**Computed values for films that contain sulfur: minimum direct gap, electron affinity and ionisation energy**

For 15 films that contain sulfur, the minimum direct gap, electron affinity and ionisation energy were calculated with LDA, using VASP 6.6.1, and are collected in the table below. The geometry of each crystal was taken from a previous relaxation with r2SCAN.

| crystal | crystal structure | film | minimum direct gap (eV) | electron affinity (eV) | ionisation energy (eV) |
|---|---|---|---|---|---|
| KCSN(010) | Pbcm | 16.4 Å | 4.064 | 2.172 | 6.16 |
| Li2S(11-20) | P6_3/mmc | 7.8 Å | 3.207 | 2.041 | 5.25 |
| ZnS(110) | zinc blende | 7.7 Å | 2.341 | 3.921 | 6.26 |
| SrS(001) | rock salt | 14.9 Å | 2.296 | 2.481 | 4.78 |
| InAgS2(010) | Pna2_1 | 4.1 Å | 2.134 | 4.284 | 6.19 |
| Mg4Se3S(11-20) | P-6m2 | 11.1 Å | 2.039 | 3.512 | 5.55 |
| KBiS2(11-20) | R-3m | 8.2 Å | 1.992 | 2.687 | 4.64 |
| Zn2TeS(11-20) | R3m | 6.1 Å | 1.786 | 3.956 | 5.74 |
| Ag2S3(010) | Fdd2 | 12.3 Å | 1.409 | 4.272 | 5.53 |
| ZrS2(100) | Pca2_1 | 9.6 Å | 1.321 | 3.410 | 4.59 |
| CdS(10-10) | wurtzite | 10.7 Å | 1.314 | 4.848 | 6.16 |
| HgGeS(11-20) | P3m1 | 7.1 Å | 1.198 | 4.414 | 5.52 |
| Ba2MgSO6(110) | Fm-3m | 11.0 Å | 1.165 | 4.093 | 5.26 |
| CdPb4Te4S(11-20) | R3m | 8.8 Å | 1.098 | 4.069 | 5.01 |
| HfSnS4(110) | Imma | 10.3 Å | 1.067 | 5.352 | 6.42 |

The minimum direct gap mostly runs against the electron affinity: crystals with a larger electron affinity generally show a smaller minimum direct gap. Not every pair follows the tendency. InAgS2(010) has the larger electron affinity (4.284 eV, compared with 3.410 eV for ZrS2(100)), yet its minimum direct gap is larger (2.134 eV, compared with 1.321 eV). The minimum direct gap ranges from 1.067 eV for HfSnS4(110) to 4.064 eV for KCSN(010).